Computed band gaps of selected crystals of three elements

Listed here are 13 crystals of three elements with their band gaps. The values were calculated with PBEsol+D3(BJ), using GPAW. The calculations start from structures relaxed beforehand with PBEsol. The mean atomic mass is not a calculated result but follows directly from the formula.

```
crystal,structure,band gap (eV),mean atomic mass (u)
AuBi2Sb2,Aea2,0.0,172
BaInBi,P6_3/mmc,0.0,154
SrHg2As2,R-3m,0.0,128
LiGaTe2,I-42d,1.8,83
NaTlO,P6_3mc,0.8,81
InCuO,Cmme,0.0,65
Cu7AuO4,P2/m,0.4,59
AlAgS2,I-42d,1.8,50
In2Ge2O7,Fd-3m,1.3,44
RbLiO,Pnma,2.4,36
Al2PN,R3m,0.0,25
Li6MgF8,Fm-3m,8.4,15
Na4H3F,P4/mmm,3.8,14
```

Splitting the table gives a mean band gap of 4.2 eV for the 3 crystals that contain lithium and of 0.8 eV for all others. A higher mean atomic mass generally goes with a smaller band gap in this table, with some exceptions. One exception is LiGaTe2: its mean atomic mass of 83 u is higher than the 25 u of Al2PN, but its band gap, 1.8 eV, is larger than that of Al2PN, 0.0 eV. Band gaps calculated with PBEsol+D3(BJ) are usually smaller than measured ones.